**Calculated change in volume per atom and maximum gap near the Fermi level of point defects in crystals that contain molybdenum**

The table lists the calculated change in volume per atom and maximum gap near the Fermi level of 15 point defects in crystals that contain molybdenum, obtained with rev-vdW-DF2 in VASP.

\begin{tabular}{lrrrr}
\hline
crystal & crystal structure & defect & change in volume (\%) & max. gap near the Fermi level (eV) \\
\hline
W2Mo2Te5Se3 & P3m1 & Sb-doped, cell of 36 atoms & -0.31 & 0.246 \\
MoO3 & P2\_1/m & 4.17\% N & 0.50 & 0.973 \\
Mo2Se3S & P3m1 & 16.7\% As & -1.17 & 0.316 \\
WMoS4 & P-6m2 & Nb-doped, +1.6\% biaxial strain in the (0001) plane, cell of 24 atoms & -1.03 & 0.324 \\
Mo4Te6SeS & Pm & 8.33\% Sb & -1.58 & 0.353 \\
WMo3Te8 & P-6m2 & 4.17\% Sb & -0.87 & 0.299 \\
W3MoSe4S4 & Pm & Cl-doped, cell of 24 atoms & -0.41 & 0.709 \\
Mo4Se7S & R3m & As-doped, cell of 24 atoms & -1.74 & 0.492 \\
Mo2Te3Se & P3m1 & 8.33\% As & -2.57 & 0.398 \\
WMo2Te6 & P3m1 & Re-doped, cell of 36 atoms & -0.10 & 0.472 \\
WMoTe2S2 & P-6m2 & As-doped, cell of 24 atoms & -0.26 & 0.243 \\
MoSe2 & P6\_3/mmc & Re-doped, cell of 24 atoms & -1.08 & 0.686 \\
MoS2 & P6\_3/mmc & 6.25\% Cl & -0.06 & 0.558 \\
W3MoSe5S3 & P3m1 & Cl-doped, cell of 36 atoms & -0.68 & 0.580 \\
WMoTe4 & P-6m2 & 25\% Br & -2.75 & 0.337 \\
\hline
\end{tabular}

For these crystals, maximum gap near the Fermi level and change in volume per atom are not clearly related. For the 7 crystals that contain tellurium, the mean maximum gap near the Fermi level is 0.335 eV, compared with 0.580 eV for the rest. The maximum gap near the Fermi level ranges from 0.243 eV for As-doped WMoTe2S2 to 0.973 eV for MoO3 with 4.17% N.